Using VASP at the PBE level, I obtained the density and volume per atom of 9 crystals of space group P6/mmm, as listed below. The column of mean atomic mass needs no calculation, since the formula determines it.

| crystal | mean atomic mass (u) | density (g/cm³) | volume per atom (Å³) |
|---|---|---|---|
| NaB5 | 12.84 | 2.70 | 7.9 |
| CaPtH2 | 59.29 | 5.95 | 16.6 |
| NaLi5 | 9.62 | 0.75 | 21.2 |
| MgBe2Te2O | 52.25 | 3.57 | 24.3 |
| BeCd3S2 | 68.39 | 4.45 | 25.6 |
| Ag3Sb2 | 113.43 | 7.27 | 25.9 |
| Ba2ReTe4 | 138.75 | 6.17 | 37.4 |
| SbAs2 | 90.53 | 3.74 | 40.2 |
| CsLa5 | 137.91 | 5.00 | 45.8 |

In most cases, the crystal with the higher mean atomic mass also has the higher density. One counterexample is SbAs2 compared with CaPtH2. Its mean atomic mass is higher (90.53 u versus 59.29 u), while its density is lower (3.74 g/cm³ versus 5.95 g/cm³). SbAs2 is less dense than CaPtH2 although its atoms are heavier, because they take up more room: 40.2 Å³ per atom against 16.6 Å³. The density is highest for Ag3Sb2, with 7.27 g/cm³, and lowest for NaLi5, with 0.75 g/cm³.

I keep in mind that PBE usually overestimates volumes slightly, so the densities are slightly too low.